This section turns to 8 crystals that contain silicon, whose elastic constant C12 and maximum zone-centre phonon frequency without LO shift were computed with PET-OMAD-S+D3(BJ) as implemented in UPET and are listed in the table that follows.

| crystal | structure | C12 (GPa) | max. phonon at Γ, no LO shift (cm⁻¹) |
|---|---|---|---|
| Mg2SiSe4 | spinel | 45.8 | 406.21 |
| Zn2SiGeAs4 | I-4 | 57.2 | 392.42 |
| Si4SnC5 | P3m1 | 107.2 | 918.41 |
| Zn2SiGeP4 | I-4 | 69.0 | 480.33 |
| HfSiC2 | R3m | 100.5 | 789.04 |
| LiAlSi2N4 | I-4 | 120.3 | 871.88 |
| NaAlSi2N4 | I-4 | 124.9 | 872.35 |
| Mg2SiSnN4 | I-4 | 104.7 | 773.41 |

There is a general tendency for the maximum zone-centre phonon frequency without LO shift to increase along with the elastic constant C12: a higher elastic constant C12 usually goes together with a higher maximum zone-centre phonon frequency without LO shift. Zn2SiGeAs4 runs against this tendency: its elastic constant C12 of 57.2 GPa is higher than that of Mg2SiSe4 (45.8 GPa), yet its maximum zone-centre phonon frequency without LO shift, 392.42 cm⁻¹, is lower than the 406.21 cm⁻¹ found for Mg2SiSe4. For the 3 crystals that contain nitrogen, the elastic constant C12 averages 116.6 GPa, whereas for the remaining crystals it averages 75.9 GPa.